## Calculated band gaps of crystals that contain gallium

The band gaps listed here for 9 crystals that contain gallium are calculated values (HSE06@PBE, GPAW 26.7.0). The calculations use structures relaxed previously with LDA. The mean atomic mass is taken from the formula, not computed.

```
crystal,structure,band gap (eV),mean atomic mass (u)
GaPO4,C222_1,6.7,27
YAl4GaN6,P3m1,3.7,29
GaAlN2,Pm,4.4,31
Ga3AlN4,Cm,4.0,37
TaGaO4,P1,5.9,52
Ga2AsP,R3m,2.0,61
GaAs,wurtzite,1.4,72
GaIn5As3P3,Pm,1.0,80
GaAgTe2,I-42d,1.2,108
```

On the whole, the mean atomic mass is lower for crystals whose band gap is larger. The tendency fails for TaGaO4 compared with YAl4GaN6. Its band gap is larger (5.9 eV against 3.7 eV), but its mean atomic mass is higher (52 u against 29 u). The band gap ranges from 1.0 eV for GaIn5As3P3 to 6.7 eV for GaPO4. Mean band gap: 1.5 eV for the 3 crystals that contain arsenic, 4.3 eV for the remaining ones.